**Point defects in crystals that contain tellurium: defect formation energy and density of states near the Fermi level**

We use Quantum ESPRESSO 7.5 to calculate, with PBE+D3(BJ), the defect formation energy and density of states near the Fermi level of 7 point defects in crystals that contain tellurium. The table collects the results.

```
crystal     crystal structure                                       defect  defect formation energy (eV)  DOS within 0.4 eV of the Fermi level (states/eV per atom)
BiSb3Te6                   Cm   Te vacancy (site 4 of 6), cell of 29 atoms                          1.27                                                       0.27
Sn2TeS3                  P3m1    S vacancy (site 3 of 3), cell of 23 atoms                          0.84                                                       0.28
As2TeC2                 P-3m1                  C vacancy, cell of 34 atoms                         −1.37                                                       0.23
In3Te4                   R-3m            Te interstitial, cell of 29 atoms                          1.75                                                       0.34
CdGe2SnTe2                R3m  Te vacancy (next to 3 Sn), cell of 23 atoms                          0.96                                                       0.46
InSbTe3                   R3m            Sb interstitial, cell of 36 atoms                          1.67                                                       0.33
Hg2Sb2Te5               P-3m1             F interstitial, cell of 37 atoms                         −1.56                                                       0.35
```

Knowing the defect formation energy of a crystal in this table tells us little about its density of states near the Fermi level. Of all entries, the Te vacancy in CdGe2SnTe2 shows the highest density of states near the Fermi level (0.46 states/eV per atom), while the C vacancy in As2TeC2 shows the lowest density of states near the Fermi level (0.23 states/eV per atom).

All defects here carry no charge. We compute their energies for atoms exchanged with the pure elements.